**Calculated band gap and effective hole mass for crystals that contain silicon**

The table below lists the band gap and effective hole mass of 8 crystals that contain silicon, calculated with r2SCAN in VASP 6.6.1. Before these calculations, all structures had already been relaxed with LDA. The column for mean atomic mass came from the formula alone, not from the calculations.

| crystal | structure | band gap (eV) | mean atomic mass (u) | hole mass (mₑ) |
|---|---|---|---|---|
| Si2N2O | Cmc2_1 | 5.69 | 20.0 | 2.5 |
| MgSiO3 | C2/m | 5.55 | 20.1 | 2.5 |
| Si3GeO8 | C2/m | 4.98 | 23.7 | 1.2 |
| SiSe2O6 | P2_1/c | 4.71 | 31.3 | 2.6 |
| ScInSi2O7 | C2 | 4.47 | 29.8 | 2.3 |
| Si4GeC5 | R3m | 1.52 | 24.5 | 0.5 |
| Zn2SiGeP4 | I-4 | 1.31 | 44.4 | 0.3 |
| SiGe | R-3m | 0.66 | 50.4 | 0.2 |

There was a general trend in the table for the effective hole mass to be larger when the band gap was larger. Comparing Si2N2O with SiSe2O6 gave an exception. Si2N2O had a larger band gap, 5.69 eV against 4.71 eV, and still an effective hole mass that was smaller, 2.5 mₑ against 2.6 mₑ. The effective hole mass ranged from 0.2 mₑ for SiGe to 2.6 mₑ for SiSe2O6.